# Crystals of space group I4/mmm, minimum direct gap and minimum optical phonon frequency from calculation

The table lists the calculated minimum direct gap and minimum optical phonon frequency of 11 crystals of space group I4/mmm, obtained with PBEsol in Quantum ESPRESSO 7.5.

| crystal | minimum direct gap (eV) | min. optical phonon at Γ (cm⁻¹) |
|---|---|---|
| Ba2PbO4 | 1.84 | 68 |
| Sr2SnO4 | 3.18 | 80 |
| CsAuCl3 | 0.60 | 36 |
| BaCu2S2 | 0.34 | 77 |
| NaBrF | 1.11 | 55 |
| Ca4Bi2O | 1.03 | 60 |
| Rb2HgO2 | 2.24 | 60 |
| Y2Ga3N5 | 0.40 | -294 |
| Sr4As2O | 1.14 | 28 |
| Ca2SiO4 | 5.08 | 193 |
| Mg4ZnO5 | 3.64 | 130 |

In most cases the minimum direct gap is larger where the minimum optical phonon frequency is higher. Although the minimum optical phonon frequency of BaCu2S2 is higher than that of Sr4As2O (77 cm⁻¹ against 28 cm⁻¹), its minimum direct gap is smaller (0.34 eV against 1.14 eV). Averaged over the 7 crystals that contain oxygen, the minimum direct gap is 2.59 eV, compared with 0.61 eV for the rest.

Imaginary phonon frequencies are listed in the table as negative values. Their presence shows that the structure is unstable in the given form.